The table lists 10 crystals of four elements with their c-axis phonon-limited resistivity at 300 K and Debye temperature. All values were calculated with PBEsol in the unnamed code.

\begin{tabular}{lrr}
\hline
crystal & c-axis phonon-limited resistivity at 300 K (μΩ cm) & elastic Debye temperature (K) \\
\hline
Sc3Al3Ga2Ir (P-62m) & 23.9 & 457.52 \\
WMoSi2Ge2 (P4/mmm) & 12.7 & 575.88 \\
ZrNb2WN4 (P3m1) & 165.3 & 623.72 \\
Hf2TiC2N (P-3m1) & 16.7 & 628.31 \\
HfAlWC (P-6m2) & 98.2 & 434.83 \\
ZrTiVC2 (R3m) & 41.1 & 505.83 \\
Ti2Ta2VN5 (P-6m2) & 200.6 & 712.79 \\
BaAl2AuGe (I4mm) & 69.6 & 284.29 \\
BaNaTa2O6 (P4/mmm) & 11.9 & 524.40 \\
ZrTaVN3 (P-6) & 37.0 & 606.95 \\
\hline
\end{tabular}

For these crystals, the c-axis phonon-limited resistivity at 300 K and the Debye temperature do not seem to be related. The Debye temperature ranges from 284.29 K for BaAl2AuGe to 712.79 K for Ti2Ta2VN5. Of the crystals here, 3 contain aluminium. For them the mean Debye temperature is 392.21 K, against 596.84 K for the others.